Density and volume per atom across crystals of space group I-42d

Here are 13 crystals of space group I-42d. We calculated their density and volume per atom with PET-OMAD-S+D3(BJ), using UPET. The mean atomic mass is here for reference. It's fixed by the formula, not computed.

| crystal | density (g/cm³) | volume per atom (Å³) | mean atomic mass (u) |
|---|---|---|---|
| Ge2SiN4 | 5.2 | 10.553 | 33 |
| Hf2SiN4 | 8.8 | 11.899 | 63 |
| InAlN2 | 5.6 | 12.502 | 42 |
| ZnSiP2 | 3.5 | 18.208 | 39 |
| ZnGeP2 | 4.3 | 19.141 | 50 |
| CuInS2 | 5.0 | 20.136 | 61 |
| AgGaS2 | 4.9 | 20.313 | 60 |
| MgGeP2 | 3.1 | 21.320 | 40 |
| ZnGeAs2 | 5.5 | 21.718 | 72 |
| GaInP2 | 4.7 | 21.963 | 62 |
| AlCuTe2 | 5.5 | 26.027 | 86 |
| ZnGeSb2 | 5.9 | 27.063 | 95 |
| InAuTe2 | 7.4 | 31.676 | 142 |

- Put the mean atomic mass next to the volume per atom. Mostly, when one goes up, so does the other.
- Here's an exception. The mean atomic mass of Hf2SiN4, 63 u, is higher than the 40 u of MgGeP2. Even so, the volume per atom of Hf2SiN4 is smaller: 11.899 Å³, where MgGeP2 has 21.320 Å³.
- There are 3 crystals here that contain nitrogen. On average their volume per atom is 11.651 Å³, against 22.756 Å³ for the remaining ones.